Calculated electron affinity, ionisation energy and minimum direct gap for films with (010) faces

We consider 16 films with (010) faces. Their electron affinity, ionisation energy and minimum direct gap were calculated with GPAW 26.7.0 with local orbitals at the PBE level and are listed below. The crystal structures had been relaxed with PBEsol before these calculations.

```json
[
  {"crystal": "Cu2BrCl(010)", "crystal structure": "Pmc2_1", "film": "19.9 Å", "electron affinity (eV)": 3.728, "ionisation energy (eV)": 4.37, "minimum direct gap (eV)": 0.637},
  {"crystal": "SnSiO4(010)", "crystal structure": "Cmmm", "film": "6.4 Å", "electron affinity (eV)": 5.726, "ionisation energy (eV)": 7.35, "minimum direct gap (eV)": 1.637},
  {"crystal": "Hf2WO6(010)", "crystal structure": "–", "film": "8 Å, W at the surface", "electron affinity (eV)": 4.029, "ionisation energy (eV)": 5.53, "minimum direct gap (eV)": 1.503},
  {"crystal": "InAlN2(010)", "crystal structure": "–", "film": "12 Å, In at the surface", "electron affinity (eV)": 4.092, "ionisation energy (eV)": 5.10, "minimum direct gap (eV)": 1.168},
  {"crystal": "Al2GaInN4(010)", "crystal structure": "–", "film": "12 Å, Ga at the surface", "electron affinity (eV)": 4.170, "ionisation energy (eV)": 5.53, "minimum direct gap (eV)": 1.573},
  {"crystal": "Al2GaInP4(010)", "crystal structure": "Cm", "film": "5.9 Å", "electron affinity (eV)": 4.884, "ionisation energy (eV)": 5.41, "minimum direct gap (eV)": 0.530},
  {"crystal": "GaCuSeS(010)", "crystal structure": "Cc", "film": "11.5 Å", "electron affinity (eV)": 3.852, "ionisation energy (eV)": 5.01, "minimum direct gap (eV)": 1.154},
  {"crystal": "Hf2TiO6(010)", "crystal structure": "–", "film": "8 Å, Ti at the surface", "electron affinity (eV)": 2.620, "ionisation energy (eV)": 4.86, "minimum direct gap (eV)": 2.240},
  {"crystal": "Al2GaAsP2(010)", "crystal structure": "Imm2", "film": "5.9 Å", "electron affinity (eV)": 4.888, "ionisation energy (eV)": 5.16, "minimum direct gap (eV)": 0.712},
  {"crystal": "Na2Zn2S3(010)", "crystal structure": "P2_1/c", "film": "10.6 Å", "electron affinity (eV)": 2.624, "ionisation energy (eV)": 5.02, "minimum direct gap (eV)": 2.392},
  {"crystal": "Ta2O5(010)", "crystal structure": "Cmmm", "film": "13.0 Å", "electron affinity (eV)": 4.836, "ionisation energy (eV)": 5.58, "minimum direct gap (eV)": 1.726},
  {"crystal": "ZrTiS4(010)", "crystal structure": "P2_1/m", "film": "7.3 Å", "electron affinity (eV)": 5.036, "ionisation energy (eV)": 5.99, "minimum direct gap (eV)": 1.041},
  {"crystal": "ZrHf2O6(010)", "crystal structure": "–", "film": "8 Å, Zr at the surface", "electron affinity (eV)": 1.594, "ionisation energy (eV)": 3.61, "minimum direct gap (eV)": 2.015},
  {"crystal": "ScAl2InN4(010)", "crystal structure": "–", "film": "12 Å, Sc at the surface", "electron affinity (eV)": 2.299, "ionisation energy (eV)": 3.57, "minimum direct gap (eV)": 1.266},
  {"crystal": "YAl2InN4(010)", "crystal structure": "–", "film": "12 Å, Y at the surface", "electron affinity (eV)": 2.052, "ionisation energy (eV)": 3.02, "minimum direct gap (eV)": 0.972},
  {"crystal": "ZrHfO4(010)", "crystal structure": "Pmmn", "film": "5.4 Å", "electron affinity (eV)": 2.318, "ionisation energy (eV)": 4.70, "minimum direct gap (eV)": 2.380}
]
```

The ionisation energy ranges from 3.02 eV for YAl2InN4(010) to 7.35 eV for SnSiO4(010). On the whole, the crystals with the higher ionisation energy are also those with the larger electron affinity. An exception is Hf2WO6(010). Its ionisation energy of 5.53 eV exceeds the 5.16 eV of Al2GaAsP2(010), but its electron affinity, 4.029 eV, is smaller than that of Al2GaAsP2(010), 4.888 eV. Separating the 4 crystals that contain nitrogen from the others gives mean ionisation energies of 4.30 eV and 5.22 eV, respectively.